So we have 12 point defects in crystals that contain tungsten. For each, the table shows the defect formation energy, maximum shift of a host atom, maximum gap near the Fermi level and outward shift of the neighbours, calculated with rev-vdW-DF2. The code was VASP.

```
crystal    crystal structure                                              defect  defect formation energy (eV)  max. shift of a host atom (Å)  max. gap near the Fermi level (eV)  mean outward shift of neighbours (Å)
WMoTe2Se2               P3m1   W-on-Se antisite (next to 3 Mo), cell of 24 atoms                          5.22                           0.16                                 0.3                                  -0.2
WMoTe4                 P-6m2  Mo-on-Te antisite (next to 3 Mo), cell of 24 atoms                          4.20                           0.16                                 0.2                                  -0.2
W2TeSe3                 P3m1          Se vacancy (site 2 of 3), cell of 23 atoms                          3.13                           0.15                                 0.5                                  -0.1
WSe2                P6_3/mmc                  W-on-Se antisite, cell of 24 atoms                          7.40                           0.11                                 0.6                                  -0.1
W3MoSe8                P-6m2          Se vacancy (site 1 of 4), cell of 35 atoms                          3.05                           0.10                                 0.7                                  -0.1
WMoSe3S                 P3m1          Se vacancy (site 2 of 3), cell of 23 atoms                          2.93                           0.10                                 0.6                                  -0.1
WSeS                   P-6m2                         S vacancy, cell of 23 atoms                          3.67                           0.04                                 0.3                                   0.0
WMo3SeS7                  Cm           S vacancy (site 6 of 7), cell of 23 atoms                          3.43                           0.04                                 0.4                                   0.0
WMoSe4                 P-6m2                  W-on-Mo antisite, cell of 24 atoms                          0.38                           0.01                                 0.9                                   0.0
WMo3Te8                 Imm2    W-on-Mo antisite (site 2 of 2), cell of 24 atoms                          0.62                           0.01                                 0.7                                   0.0
WS2                 P6_3/mmc                   S-on-W antisite, cell of 24 atoms                          7.15                           0.07                                 0.3                                   0.0
WTeSe                  P-6m2   Te-on-Se antisite (site 1 of 2), cell of 36 atoms                          0.68                           0.10                                 0.5                                   0.1
```

Now compare the defect formation energy with the maximum gap near the Fermi level. A higher defect formation energy mostly comes with a smaller maximum gap near the Fermi level. The trend isn't perfect. Compare the W-on-Se antisite in WSe2 with the S vacancy in WSeS. Defect formation energy: 7.40 eV and 3.67 eV. Maximum gap near the Fermi level: 0.6 eV and 0.3 eV. So the W-on-Se antisite in WSe2 has the higher defect formation energy, but its maximum gap near the Fermi level is larger. For the defect formation energy, the two ends are the W-on-Se antisite in WSe2 at 7.40 eV and the W-on-Mo antisite in WMoSe4 at 0.38 eV.

The defects are neutral. Their energies are for atoms exchanged with the pure elements.